The distance to the site's neighbours and density of states near the Fermi level shown here for 11 point defects in crystals that contain tin come from LDA calculations run in GPAW 26.7.0.

```
crystal    crystal structure                                          defect  mean distance to neighbours (Å)  DOS within 0.4 eV of the Fermi level (states/eV per atom)
Ge6SnPb                 P3m1                      Bi-doped, cell of 32 atoms                             2.78                                                       0.19
AgAu2Sn                P-6m2                      Bi-doped, cell of 32 atoms                             2.86                                                       0.44
Ag3Sn                  P-6m2                                          25% Bi                             3.05                                                       0.31
Mg2SnPCl3             P4/mmm                       S-doped, cell of 28 atoms                             2.73                                                       0.14
NbSnS4                 P-3m1                                          25% Sb                             2.89                                                       0.36
Hf2SnC              P6_3/mmc                                          25% Zr                             2.28                                                       0.34
Si2GeSn                 P3m1                                        12.5% Bi                             2.66                                                       0.14
IrSn2               fluorite                                        12.5% Ge                             2.62                                                       0.43
CuSnO2                     –                                 11.1% Sb, sheet                             2.07                                                       0.21
SiGe2Sn                 P3m1  25% As, +2% biaxial strain in the (0001) plane                             2.59                                                       0.34
Li2AgSn              Heusler                      Pb-doped, cell of 32 atoms                             2.76                                                       0.28
```

Sorting by density of states near the Fermi level doesn't bring the distance to the site's neighbours into any clear order here.